Calculated values of the ionisation energy, surface energy relative to the bulk and H2 and electron affinity are reported here for 10 films with (110) faces. All calculations used PBE as implemented in GPAW 26.7.0.

| crystal | crystal structure | film | ionisation energy (eV) | surface energy against bulk and H2 (J/m²) | electron affinity (eV) |
|---|---|---|---|---|---|
| Sn(110) | diamond | 11.8 Å, H-capped | 4.547 | 0.46 | 4.45 |
| GeSn(110) | zinc blende | 11.0 Å, H-capped | 4.485 | 0.42 | 4.16 |
| Si(110) | diamond | 9.6 Å, H-capped | 4.728 | 0.14 | 3.64 |
| SiGe2Sn(110) | I-42d | 8.3 Å, H-capped | 4.591 | 0.34 | 3.58 |
| Si2Sn(110) | Imma | 7.7 Å, H-capped | 4.941 | 0.15 | 3.42 |
| SiGe(110) | zinc blende | 7.9 Å, H-capped | 4.621 | 0.23 | 3.35 |
| SiC(110) | zinc blende | 10.8 Å, H-capped | 5.072 | -0.09 | 3.26 |
| SiSn(110) | zinc blende | 4.3 Å, H-capped | 5.009 | 0.27 | 3.12 |
| SnC(110) | zinc blende | 9.0 Å, H-capped | 4.544 | -0.24 | 2.85 |
| C(110) | diamond | 7.5 Å, H-capped | 3.200 | -0.81 | 1.04 |

The surface energy relative to the bulk and H2 ranges from -0.81 J/m² for C(110) to 0.46 J/m² for Sn(110). As a rule, though not without exception, the crystals with a larger electron affinity also show a higher surface energy relative to the bulk and H2. Si(110) and SiSn(110) run against this tendency. The electron affinity of Si(110) is larger (3.64 eV against 3.12 eV), yet its surface energy relative to the bulk and H2 is lower (0.14 J/m² against 0.27 J/m²). A mean surface energy relative to the bulk and H2 of -0.38 J/m² is found for the 3 entries that contain carbon, as against 0.29 J/m² for the others.